Minimum direct gaps of crystals of space group P6_422

We ran HSE06@PBE in GPAW on 8 crystals of space group P6_422. What came out is the minimum direct gaps you see in the table. Structures first, then these numbers. The structures were relaxed with PBEsol. Everything is calculated except the mean atomic mass. That one you read off the formula.

```
crystal  mean atomic mass (u)  minimum direct gap (eV)
CdTe                    120.0                     0.90
ZnTe                     96.5                     1.28
MgTe                     76.0                     2.60
SnO2                     50.2                     3.74
ZnS                      48.7                     2.90
LuPO4                    45.0                     7.19
SiO2                     20.0                     7.64
CO2                      14.7                     8.78
```

- The minimum direct gap runs from 0.90 eV for CdTe up to 8.78 eV for CO2.
- Now compare the minimum direct gap with the mean atomic mass. A larger minimum direct gap mostly comes with a lower mean atomic mass.
- But look at SnO2 and ZnS. SnO2 has the larger minimum direct gap, 3.74 eV against 2.90 eV. Yet its mean atomic mass is higher: 50.2 u against 48.7 u.
- Split the table. The 4 crystals that contain oxygen have a mean minimum direct gap of 6.84 eV. The others have 1.92 eV.